Listed below are the formation energy, minimum direct gap and electronic permittivity of 6 crystals that contain gallium. None of the values is taken from experiment: each was calculated with PBEsol, with VASP 6.6.1 used for the runs.

| crystal | structure | formation energy (eV/atom) | minimum direct gap (eV) | electronic relative permittivity |
|---|---|---|---|---|
| GaAuS2 | R-3m | -0.4055 | 1.332 | 9.5 |
| GaAlP2 | Pmc2_1 | -0.4803 | 1.503 | 9.4 |
| Ga2CdO4 | spinel | -1.7404 | 1.796 | 4.6 |
| Al3GaH12 | R-3m | 0.0417 | 3.054 | 4.1 |
| KGaSiO4 | P6_3 | -2.4197 | 4.074 | 2.7 |
| NbGaF8 | Cmmm | -2.8231 | 3.501 | 2.5 |

Of the crystals listed, GaAuS2 has the highest electronic permittivity (9.5), while NbGaF8 has the lowest electronic permittivity (2.5). A tendency can be seen in the table: where the electronic permittivity is higher, the minimum direct gap is usually smaller. If KGaSiO4 is compared with NbGaF8, the tendency is seen to be reversed. The electronic permittivity of KGaSiO4 (2.7) is higher than that of NbGaF8 (2.5), whereas its minimum direct gap (4.074 eV) is larger than that of NbGaF8 (3.501 eV).